### Crystals of space group Pnma: calculated maximum atomic spin moment and formation energy

The table lists the maximum atomic spin moment and formation energy of 10 crystals of space group Pnma. We calculate all values with PBE in VASP 6.6.1.

```
crystal,max. spin moment of an atom (μB),formation energy (eV/atom)
NbCoP,0.0,-0.90
Y3NiSi2,0.0,-0.77
NiIrSi,0.0,-0.53
LuCoGe,0.0,-0.69
NbCrP,1.4,-0.75
KVSb4,1.5,-0.02
MnNiSi,2.7,-0.48
Cr2NiSn2,2.8,0.07
MgMnGa2As2,2.9,-0.12
KCrSb4,3.0,0.03
```

A larger maximum atomic spin moment mostly goes with a higher formation energy in this set. NbCrP and NiIrSi illustrate a departure: the maximum atomic spin moment is 1.4 μB for NbCrP and 0.0 μB for NiIrSi, but the formation energy of NbCrP (-0.75 eV/atom) is lower than that of NiIrSi (-0.53 eV/atom).